A table of mean nearest-neighbour distance and birefringence for crystals that contain sodium

Each row is one of 13 crystals that contain sodium, with its mean nearest-neighbour distance and birefringence as calculated with r2SCAN in the unnamed code.

```
crystal,mean nearest-neighbour distance (Å),"birefringence, extraordinary less ordinary index"
Na2BeSnS4 (I-4),2.3231,0.019
Na3SbS4 (I-43m),2.5696,0.000
Na4WMoO8 (F-43m),1.9496,0.000
NaGaS2 (I-42d),2.4037,0.000
K2NaAlF6 (Fm-3m),2.0647,0.000
Na3SbSe4 (I-43m),2.7112,0.000
Na2MoO4 (spinel),1.9471,0.000
Na3VO4 (I-42m),1.9328,-0.001
K2Na3I5 (I4/mmm),3.2366,-0.004
K2Na3F5 (I4/mmm),2.3113,-0.011
Na3TaSe3S (R3m),2.5268,-0.021
NaLiTe (P4/nmm),2.9173,-0.036
Na2MgC2O6 (R-3),1.5462,-0.149
```

Nothing in the table has a birefringence above that of Na2BeSnS4, 0.019, or below that of Na2MgC2O6, -0.149. There is no obvious connection in this table between the birefringence of a crystal and its mean nearest-neighbour distance.